Table 1 gives calculated values of minimum direct gaps for 7 crystals with the rock-salt structure. The calculations used PBE+D3(BJ) and were run in GPAW. The atomic positions and cell shapes had been optimised with PBEsol in advance. The mean atomic mass requires no calculation beyond the formula of each crystal.

```
crystal,mean atomic mass (u),minimum direct gap (eV)
LiF,13.0,9.2
AlN,20.5,5.6
KF,29.0,6.3
LiI,66.9,4.5
NaI,74.9,3.8
SrSe,83.3,2.7
BaTe,132.5,1.9
```

- In most cases, a higher mean atomic mass goes with a smaller minimum direct gap.
- A counterexample is found in KF and AlN. With 29.0 u against 20.5 u, KF has the higher mean atomic mass. With 6.3 eV against 5.6 eV, its minimum direct gap is still larger than that of AlN.
- The minimum direct gap ranges from 1.9 eV for BaTe to 9.2 eV for LiF.